Outward shift of the neighbours, defect formation energy and maximum shift of a host atom of point defects in crystals that contain tungsten

For 13 point defects in crystals that contain tungsten, the outward shift of the neighbours, defect formation energy and maximum shift of a host atom are given in the following table. The values were obtained from calculations with MACE-MPA-0 in MACE.

```
crystal     crystal structure                                                                                      defect  mean outward shift of neighbours (Å)  defect formation energy (eV)  max. shift of a host atom (Å)
Ta2W                   P4/mmm                                           W-on-Ta antisite (next to 8 Ta), cell of 24 atoms                                -0.025                        -0.280                           0.03
TaWN2                   P-6m2                                                                 W vacancy, cell of 35 atoms                                 0.051                         0.030                           0.14
Ta2NbAl12W               Pmmm                                                          W-on-Ta antisite, cell of 32 atoms                                -0.017                         0.658                           0.05
Al4W                       Cm                                            W-on-Al antisite (site 6 of 7), cell of 30 atoms                                -0.031                         0.792                           0.23
WMoSi4                 P2_1/m                                   Si vacancy (next to 3 Mo, 5 Si and 2 W), cell of 23 atoms                                -0.016                         2.038                           0.10
CrW3C2N2                 Fmm2  W vacancy (next to 4 C and 2 N), −2.4% biaxial strain in the (001) plane, cell of 23 atoms                                -0.005                         2.084                           0.20
Ru6WMo                  P-6m2                                                  Ru vacancy (site 1 of 2), cell of 23 atoms                                -0.029                         2.790                           0.09
WMoSi3Ge                 P4mm                       W-on-Si antisite (next to 4 Ge, 4 Mo, 1 Si and 1 W), cell of 24 atoms                                 0.009                         2.881                           0.04
TaW2Si6                  C2/m                                                                 W vacancy, cell of 26 atoms                                -0.043                         3.004                           0.07
W3MoSi8                  P2/m                                                   W vacancy (site 1 of 2), cell of 23 atoms                                -0.039                         3.010                           0.06
TaWMo2                Heusler                                                                Mo vacancy, cell of 31 atoms                                -0.015                         3.547                           0.05
Hf3Al2WC2                P3m1                                                  Hf vacancy (site 2 of 3), cell of 31 atoms                                 0.080                         4.479                           0.08
Re3WB8                   Imm2                                                  Re vacancy (site 2 of 2), cell of 23 atoms                                 0.016                         5.113                           0.04
```

From these values, no clear connection between defect formation energy and maximum shift of a host atom can be drawn. The maximum shift of a host atom ranges from 0.03 Å for the W-on-Ta antisite in Ta2W to 0.23 Å for the W-on-Al antisite in Al4W.

The defect energies are given for neutral defects, with atoms exchanged with the pure elements.